Here I collect 9 crystals of space group F-43m that contain iridium and give their formation energy and lattice parameter a, each calculated with PBE using Quantum ESPRESSO 7.5.

```
crystal    formation energy (eV/atom)  a (Å)
LiScIr4O8                     -1.0434  8.773
LiAlIr4O8                     -0.8972  8.593
LiGaIr4O8                     -0.7428  8.691
InCuIr4O8                     -0.5184  8.878
InAgIr4O8                     -0.5144  9.011
TiTaIr4                       -0.2940  7.278
AlCoNiIr                      -0.2933  5.851
VFeIrGe                       -0.1955  5.974
CrCoIrPb                       0.3980  6.293
```

As a tendency, the formation energy falls as the lattice parameter a rises in this table. Compare InAgIr4O8 with LiAlIr4O8. Although InAgIr4O8 has the larger lattice parameter a, 9.011 Å against 8.593 Å, its formation energy of -0.5144 eV/atom is higher than that of LiAlIr4O8, -0.8972 eV/atom. A further exception is CrCoIrPb. Its lattice parameter a is larger than that of AlCoNiIr (6.293 Å against 5.851 Å), yet its formation energy is higher (0.3980 eV/atom against -0.2933 eV/atom). Of the crystals in the table, 5 contain oxygen. Their mean lattice parameter a is 8.789 Å, while the others average 6.349 Å. Of all the crystals here, InAgIr4O8 has the largest lattice parameter a (9.011 Å), while AlCoNiIr has the smallest (5.851 Å).